## Calculated values for films with (101) faces: density of states near the Fermi level and work function

Collected below are the density of states near the Fermi level and work function of 9 films with (101) faces, obtained from LDA calculations carried out with Quantum ESPRESSO 7.5.

| crystal | crystal structure | film | DOS within 0.2 eV of the Fermi level (states/eV per atom) | work function (eV) |
|---|---|---|---|---|
| Hf2Si(101) | I4/mcm | 6.0 Å | 0.9 | 3.7 |
| Hf10Si3Ge2(101) | – | 10 Å, Ge at the surface | 0.6 | 3.8 |
| Hf10Ga2Si3(101) | – | 10 Å, Ga at the surface | 0.8 | 3.9 |
| Hf10Al2Si3(101) | – | 10 Å, Al at the surface | 0.8 | 4.0 |
| Ta2Si(101) | I4/mcm | 5.8 Å | 0.8 | 4.2 |
| Ta2Ni(101) | I4/mcm | 5.6 Å | 1.1 | 4.5 |
| AlNi2Cu(101) | – | 8 Å, Al at the surface | 0.6 | 5.0 |
| Re2B(101) | I4/mcm | 5.2 Å | 0.7 | 5.1 |
| Ni2CuRu(101) | – | 8 Å, Ru at the surface | 1.5 | 5.7 |

In this set, knowing the work function of a crystal says little about its density of states near the Fermi level. Taken together, the 3 crystals that contain nickel reach a mean density of states near the Fermi level of 1.1 states/eV per atom. For the remaining crystals the mean is 0.8 states/eV per atom.